For 10 films that contain sulfur, the ionisation energy, electron affinity and minimum direct gap were computed at the optB86b-vdW level with VASP 6.6.1. The results are collected in the table. The calculations were performed on structures previously relaxed at the r2SCAN level.

```
crystal          crystal structure    film  ionisation energy (eV)  electron affinity (eV)  minimum direct gap (eV)
ZnHgS2(11-20)                  R3m   7.9 Å                    6.02                   4.655                      1.4
Cd2SeS(11-20)                 P3m1   8.4 Å                    6.09                   4.448                      1.6
Sn3TeSeS(11-20)               P3m1   8.5 Å                    4.66                   3.849                      1.1
K4HfCS6(010)                  Imm2   5.7 Å                    4.11                   2.204                      2.0
ZnS(10-10)                wurtzite   6.6 Å                    6.10                   3.753                      2.3
Zn5TeS4(100)                 I-4m2   7.8 Å                    5.19                   3.812                      1.4
Cd3SeS2(010)                  Imm2   6.3 Å                    5.79                   4.345                      1.4
Mg2SnS3(10-10)               P-3m1  13.1 Å                    4.44                   3.426                      1.0
CsLuS2(11-20)                 R-3m   7.9 Å                    4.35                   2.065                      2.3
Pb3Se2S(11-20)               P-3m1   8.5 Å                    4.74                   3.624                      1.3
```

For these crystals, the electron affinity cannot be judged from the minimum direct gap, as no clear trend is seen.